This table collects the densities of 10 crystals of space group Imm2 that contain germanium. The values come from LDA calculations carried out in SIESTA. The mean atomic mass follows directly from each formula and is not a calculated quantity.

\begin{tabular}{lrr}
\hline
crystal & mean atomic mass (u) & density (g/cm³) \\
\hline
Co8SiGe3 & 60 & 9.26 \\
Au2GeTe3 & 142 & 7.81 \\
Cu2GeTe3 & 97 & 6.14 \\
Ge5C & 63 & 5.61 \\
Ge5Sn & 80 & 5.44 \\
GeC & 42 & 5.17 \\
SiGe9 & 68 & 5.03 \\
Si4Ge2SnC3 & 41 & 4.36 \\
Si4GeC & 33 & 3.25 \\
Si5Ge & 36 & 2.89 \\
\hline
\end{tabular}

- Crystals with a higher density tend to have a higher mean atomic mass as well.
- Co8SiGe3 and Ge5Sn depart from this. Co8SiGe3 has the higher density (9.26 g/cm³ against 5.44 g/cm³), yet its mean atomic mass is lower (60 u against 80 u).
- The volume per atom of Ge5Sn is 24.523 Å³, that of Co8SiGe3 is 10.716 Å³. Since density is mean atomic mass over volume per atom, the larger volume makes Ge5Sn less dense than Co8SiGe3, despite its heavier atoms.
- Of all entries, Co8SiGe3 has the highest density, at 9.26 g/cm³. Si5Ge has the lowest, at 2.89 g/cm³.